Here we compare 9 crystals that contain aluminium in terms of their band gaps. The values were computed with TASK, using GPAW. All structures were first relaxed with PBE and then used as they were. It should be kept in mind that the mean atomic mass follows from the formula alone and is not a computed result.

```
crystal    structure  band gap (eV)  mean atomic mass (u)
CsAlO2         Fd-3m          6.900                  48.0
KAlO2          Fd-3m          5.971                  24.5
Al3BN4          P3m1          5.354                  18.5
GaAl3N4         P3m1          4.609                  25.8
NaAlO2         Fd-3m          4.520                  20.5
AlGa2InP4      P-42m          2.254                  50.6
AlCuSe2        I-42d          2.070                  62.1
GaAlAs2          R3m          1.712                  61.6
GaAlSb2          R3m          0.925                  85.1
```

In this set, no crystal exceeds CsAlO2 in band gap (6.900 eV), and none falls below GaAlSb2 (0.925 eV). There is a general tendency for the mean atomic mass to be lower where the band gap is larger. A counterexample is provided by CsAlO2 and NaAlO2. With a band gap of 6.900 eV, CsAlO2 lies above NaAlO2 at 4.520 eV, but its mean atomic mass, at 48.0 u, is higher than the 20.5 u found for NaAlO2.